Calculated density, net spin moment per atom and volume per atom of crystals of two elements

The table lists density, net spin moment per atom and volume per atom for 15 crystals of two elements, calculated with WC in GPAW 26.7.0.

| crystal | structure | density (g/cm³) | net moment per atom (μB) | volume per atom (Å³) |
|---|---|---|---|---|
| CoH | rock salt | 8.1 | 0.57 | 6.16 |
| FeB2 | P6/mmm | 6.0 | 0.21 | 7.15 |
| CrB2 | P6/mmm | 5.5 | 0.28 | 7.47 |
| NiF2 | rutile | 4.9 | 0.00 | 10.86 |
| CrFe3 | R-3m | 8.3 | 1.36 | 11.01 |
| GaFe3 | P6_3/mmc | 8.4 | 1.57 | 11.76 |
| AlCo | R-3m | 5.9 | 0.30 | 12.05 |
| CoRu | CsCl type | 10.9 | 0.81 | 12.15 |
| CoPt | CsCl type | 15.9 | 1.12 | 13.24 |
| Fe3Sn | P6_3/mmc | 8.9 | 1.63 | 13.31 |
| CoAg | CsCl type | 10.1 | 0.81 | 13.76 |
| TiCu | CsCl type | 6.5 | 0.42 | 14.13 |
| CrSi2 | fluorite | 4.1 | 0.76 | 14.72 |
| TiAl5 | R32 | 3.2 | 0.00 | 16.06 |
| MnS | Cmc2_1 | 3.7 | 0.00 | 19.42 |

The 4 crystals that contain iron have a mean net spin moment per atom of 1.19 μB, the others one of 0.46 μB. Where the density is higher, the net spin moment per atom is usually larger too. An exception: FeB2 has the higher density (6.0 g/cm³ against 4.1 g/cm³ for CrSi2) but a smaller net spin moment per atom (0.21 μB against 0.76 μB).